# A comparison of maximum atomic spin moments among crystals that contain oxygen

This screening covered 12 crystals that contain oxygen. Their maximum atomic spin moments were computed with LDA in CP2K and are collected in the table. The crystal structures used here had been relaxed beforehand with PBE. Mean atomic masses were not computed in this study but derived from the formulas.

| crystal | structure | max. spin moment of an atom (μB) | mean atomic mass (u) |
|---|---|---|---|
| Cu2SnO4 | spinel | 0.000 | 44.3 |
| GaInCu2O5 | P6_3/mmc | 0.000 | 43.5 |
| Co2SeI2O | P4mm | 1.033 | 77.8 |
| VO2 | P4_2/mnm | 1.110 | 27.6 |
| MgV4O8 | F-43m | 1.351 | 27.4 |
| Zn2NiO3 | P-3m1 | 1.477 | 39.6 |
| Mn3MoO8 | P2/m | 2.800 | 32.4 |
| ScCrO3 | R32 | 2.988 | 29.0 |
| Fe2PbO4 | Ama2 | 3.694 | 54.7 |
| YMnO3 | P6_3/mmc | 3.926 | 38.4 |
| TiMn3O6 | R3 | 4.438 | 30.9 |
| La4MnS6O | P6_3mc | 4.527 | 68.2 |

Among the crystals that contain manganese, 4 in number, the mean maximum atomic spin moment is 3.923 μB, against 1.457 μB among the others. Across the table, the maximum atomic spin moment does not follow the mean atomic mass in any obvious way.